Maximum gap near the Fermi level, distance to the site's neighbours and maximum atomic spin moment of point defects in crystals that contain oxygen from calculation

Using Quantum ESPRESSO, we computed the maximum gap near the Fermi level, distance to the site's neighbours and maximum atomic spin moment of 6 point defects in crystals that contain oxygen at the PBEsol level. The results are listed in the table.

| crystal | crystal structure | defect | max. gap near the Fermi level (eV) | mean distance to neighbours (Å) | max. spin moment of an atom (μB) |
|---|---|---|---|---|---|
| MgGeO3 | Cm | 16.7% Cu | 0.34 | 2.130 | 0.572 |
| SiCO4 | C222_1 | B-doped, cell of 24 atoms | 6.34 | 1.455 | 0.106 |
| SiO2 | Ima2 | 4.17% N | 4.05 | 1.699 | 0.500 |
| BaSrTi2O6 | I4mm | 8.33% N | 0.89 | 2.012 | 0.542 |
| NbInO4 | P2/c | Sn-doped, cell of 24 atoms | 3.28 | 2.072 | 0.164 |
| HfTiO4 | C2 | 25% F | 3.18 | 2.097 | 0.693 |

The maximum gap near the Fermi level ranges from 0.34 eV for MgGeO3 with 16.7% Cu to 6.34 eV for B-doped SiCO4. In general, the distance to the site's neighbours decreases as the maximum gap near the Fermi level increases, so that a larger maximum gap near the Fermi level mostly goes with a smaller distance to the site's neighbours. Comparing Sn-doped NbInO4 and BaSrTi2O6 with 8.33% N shows a deviation from this behaviour, since Sn-doped NbInO4 combines a larger maximum gap near the Fermi level (3.28 eV against 0.89 eV) with a distance to the site's neighbours that is larger (2.072 Å against 2.012 Å).